Results for point defects in crystals that contain aluminium: change in volume per atom and maximum gap near the Fermi level

For 11 point defects in crystals that contain aluminium, I calculated the change in volume per atom and maximum gap near the Fermi level with PBEsol, using VASP 6.6.1. The values are collected below.

```
crystal   crystal structure                                                               defect  change in volume (%)  max. gap near the Fermi level (eV)
GaAlN2                   Cm                                                               25% Si                  −0.7                                 2.9
NbAlO4                 C2/m                                           Ta-doped, cell of 36 atoms                   0.1                                 3.6
InAlSb2               P-4m2                     25% Cd, −2.25% biaxial strain in the (001) plane                   0.3                                 0.4
InAlN2                  R3m                                                              7.14% C                   0.7                                 1.0
AlGa5N6                P3m1                                            O-doped, cell of 48 atoms                   0.9                                 1.8
AlBN2                  C222                      12.5% Si, +3% biaxial strain in the (110) plane                   1.8                                 2.5
AlIn3P4               P-42m  Pb-doped, −2.4% biaxial strain in the (001) plane, cell of 32 atoms                   2.0                                 0.6
Sc5Al2N7              I-4m2                                                              14.3% C                   2.2                                 0.3
AlGaO3                  R-3                                           Cd-doped, cell of 40 atoms                   2.4                                 3.5
ScAl3O6                  R3                                                              16.7% N                   2.5                                 3.5
MgAl2C2               P-3m1                                                              8.33% P                   4.5                                 1.6
```

The largest maximum gap near the Fermi level in the table belongs to Ta-doped NbAlO4 (3.6 eV), and the smallest to Sc5Al2N7 with 14.3% C (0.3 eV). The change in volume per atom and the maximum gap near the Fermi level vary largely independently of each other in these data.